The table below lists the distance to the site's neighbours and change in volume per atom of 12 point defects in crystals that contain niobium, all calculated with LDA in GPAW.

```json
[
  {"crystal": "NbSeS", "crystal structure": "R3m", "defect": "25% P", "mean distance to neighbours (Å)": 2.42, "change in volume (%)": 1.20},
  {"crystal": "NbO", "crystal structure": "Pm-3m", "defect": "16.7% W", "mean distance to neighbours (Å)": 2.04, "change in volume (%)": -1.11},
  {"crystal": "TiTa2NbC4", "crystal structure": "Cmmm", "defect": "25% Ge", "mean distance to neighbours (Å)": 2.46, "change in volume (%)": 15.05},
  {"crystal": "KNbO3", "crystal structure": "Pm", "defect": "Hf-doped, +2.25% biaxial strain in the (001) plane, cell of 30 atoms", "mean distance to neighbours (Å)": 2.07, "change in volume (%)": 1.04},
  {"crystal": "NbSi2C3", "crystal structure": "P3m1", "defect": "16.7% B", "mean distance to neighbours (Å)": 2.06, "change in volume (%)": 1.80},
  {"crystal": "TaNbO5", "crystal structure": "P2/m", "defect": "10% N", "mean distance to neighbours (Å)": 1.91, "change in volume (%)": 19.41},
  {"crystal": "NbC", "crystal structure": "rock salt", "defect": "25% Sn", "mean distance to neighbours (Å)": 2.24, "change in volume (%)": 4.97},
  {"crystal": "TaNb2VO10", "crystal structure": "Pm", "defect": "10% N", "mean distance to neighbours (Å)": 1.98, "change in volume (%)": 0.55},
  {"crystal": "NbWS4", "crystal structure": "P-6m2", "defect": "25% Cl", "mean distance to neighbours (Å)": 2.47, "change in volume (%)": 0.31},
  {"crystal": "NbN", "crystal structure": "NiAs type", "defect": "25% P", "mean distance to neighbours (Å)": 2.51, "change in volume (%)": 11.87},
  {"crystal": "NbSiC2", "crystal structure": "P6_3mc", "defect": "As-doped, cell of 32 atoms", "mean distance to neighbours (Å)": 2.42, "change in volume (%)": 2.90},
  {"crystal": "NbB2", "crystal structure": "P6/mmm", "defect": "12.5% Al", "mean distance to neighbours (Å)": 2.01, "change in volume (%)": 9.47}
]
```

The change in volume per atom is largest for TaNbO5 with 10% N (19.41 %) and smallest for NbO with 16.7% W (-1.11 %). Knowing the change in volume per atom of a crystal here tells us little about its distance to the site's neighbours, since the two do not appear to be related in any clear way.